**Results for crystals that contain germanium: band gaps**

We calculate the band gaps of 9 crystals that contain germanium with PBE+D3(BJ), using CP2K 2026.2, and collect the values in the table below. A relaxation with LDA precedes these calculations and supplies the crystal structures. Unlike the other columns, the mean atomic mass requires no calculation beyond the formula.

| crystal | structure | mean atomic mass (u) | band gap (eV) |
|---|---|---|---|
| SiGe9Sn2 | Cm | 76.6 | 0.000 |
| ZnGeN2 | Pna2_1 | 41.5 | 2.118 |
| Ge3N4 | Fd-3m | 39.1 | 2.255 |
| Zn2SiGeN4 | Pc | 35.9 | 2.930 |
| Ge2SiN4 | P2_1/m | 32.8 | 3.159 |
| Ge2SiN4 | Pm | 32.8 | 3.180 |
| Zn4Si3GeN8 | P1 | 33.2 | 3.319 |
| SiGeN2O | Cc | 28.9 | 4.000 |
| Si3GeO8 | C2/m | 23.7 | 4.011 |

Ranking the crystals by mean atomic mass and by band gap gives broadly opposite orders, with a higher mean atomic mass usually meaning a smaller band gap. Zn4Si3GeN8 departs from this tendency: its mean atomic mass is higher than that of Ge2SiN4 (P2_1/m) (33.2 u against 32.8 u), yet its band gap is larger (3.319 eV against 3.159 eV). Of all entries, Si3GeO8 reaches the largest band gap (4.011 eV), while SiGe9Sn2 shows the smallest (0.000 eV).